### Crystals that contain selenium: maximum zone-centre phonon frequency without LO shift and volume per atom

What follows are the calculated maximum zone-centre phonon frequency without LO shift and volume per atom of 10 crystals that contain selenium. The method was PET-MAD-S 1.6, and the program was UPET.

```
crystal      structure  max. phonon at Γ, no LO shift (cm⁻¹)  volume per atom (Å³)
RbTe2Se6          R-3m                                 184.1                  34.9
Au3Se2         P-42_1m                                 191.3                  22.7
Ge4Se3S         P4/mmm                                 192.2                  21.8
Sb2Se8I           I422                                 195.3                  29.1
KSbSe2            P2/c                                 219.3                  33.2
Zn6CdTe4Se3        R3m                                 229.3                  26.8
Sn3Pb4Se2S5        R3m                                 237.2                  26.7
Ba4ScNbSe8        C2/m                                 290.2                  30.6
In2Cu2Se3S          C2                                 290.5                  23.7
AlGaIn2Se4       I-42m                                 380.4                  26.2
```

In this table, the maximum zone-centre phonon frequency without LO shift and the volume per atom show no clear relation. At the top of the maximum zone-centre phonon frequency without LO shift scale sits AlGaIn2Se4, with 380.4 cm⁻¹. At the bottom sits RbTe2Se6, with 184.1 cm⁻¹.